The table below contains 9 point defects in crystals that contain nitrogen. For each of them it gives the maximum atomic spin moment and substitution energy, which were calculated with PBEsol using VASP.

```
crystal	crystal structure	defect	max. spin moment of an atom (μB)	substitution energy (eV)
B3PC6N2	P1	O-doped, cell of 48 atoms	0.29	0.2
YGa3N4	P-43m	Cd-doped, cell of 32 atoms	0.12	4.7
GaN	wurtzite	Ca-doped, cell of 36 atoms	0.13	1.9
CrN	rock salt	Mo-doped, cell of 32 atoms	2.17	-0.1
Al2GaInN4	P-42m	Si-doped, cell of 32 atoms	0.16	1.5
CuCSN	P6_3mc	O-doped, cell of 32 atoms	0.27	0.4
Sn3N4	P31c	Ga-doped, cell of 28 atoms	0.20	0.4
Si3N4	I-43d	Ga-doped, cell of 28 atoms	0.07	3.1
ZrHfTi2N4	I-4m2	V-doped, cell of 32 atoms	1.02	1.7
```

Crystals with a higher substitution energy mostly have a smaller maximum atomic spin moment, though not in every case. Not every pair follows the trend. V-doped ZrHfTi2N4, whose substitution energy is higher than that of Ga-doped Sn3N4 (1.7 eV versus 0.4 eV), has a maximum atomic spin moment of 1.02 μB, which is larger than the 0.20 μB found for Ga-doped Sn3N4.